Crystals that contain phosphorus compared by Poisson's ratio, elastic constant C44 and c-axis product of resistivity and mean free path

This entry collects calculated values of the Poisson's ratio, elastic constant C44 and c-axis product of resistivity and mean free path for 9 crystals that contain phosphorus. All calculations were carried out in the unnamed code at the r2SCAN level.

```json
[
  {"crystal": "Nb2AsP (P-6m2)", "Poisson's ratio": 0.241, "C44 (GPa)": 177, "c-axis product of resistivity and mean free path (×10⁻¹⁶ Ω m²)": 32.280},
  {"crystal": "TaNbMoP3 (P3m1)", "Poisson's ratio": 0.237, "C44 (GPa)": 189, "c-axis product of resistivity and mean free path (×10⁻¹⁶ Ω m²)": 24.185},
  {"crystal": "Hf2PC (P-3m1)", "Poisson's ratio": 0.296, "C44 (GPa)": 65, "c-axis product of resistivity and mean free path (×10⁻¹⁶ Ω m²)": 18.773},
  {"crystal": "Zr2PC (P-3m1)", "Poisson's ratio": 0.310, "C44 (GPa)": 60, "c-axis product of resistivity and mean free path (×10⁻¹⁶ Ω m²)": 17.834},
  {"crystal": "Mo2SiP (P-6m2)", "Poisson's ratio": 0.253, "C44 (GPa)": 184, "c-axis product of resistivity and mean free path (×10⁻¹⁶ Ω m²)": 12.850},
  {"crystal": "TaWMoP3 (P3m1)", "Poisson's ratio": 0.248, "C44 (GPa)": 191, "c-axis product of resistivity and mean free path (×10⁻¹⁶ Ω m²)": 10.546},
  {"crystal": "Mo2AsP (P-6m2)", "Poisson's ratio": 0.245, "C44 (GPa)": 166, "c-axis product of resistivity and mean free path (×10⁻¹⁶ Ω m²)": 9.292},
  {"crystal": "WP (WC type)", "Poisson's ratio": 0.244, "C44 (GPa)": 186, "c-axis product of resistivity and mean free path (×10⁻¹⁶ Ω m²)": 8.177},
  {"crystal": "Mo2SbP (P-6m2)", "Poisson's ratio": 0.262, "C44 (GPa)": 148, "c-axis product of resistivity and mean free path (×10⁻¹⁶ Ω m²)": 8.171}
]
```

The largest c-axis product of resistivity and mean free path in the table belongs to Nb2AsP (32.280 ×10⁻¹⁶ Ω m²), the smallest to Mo2SbP (8.171 ×10⁻¹⁶ Ω m²). No consistent relation between the Poisson's ratio and the c-axis product of resistivity and mean free path can be seen in these data.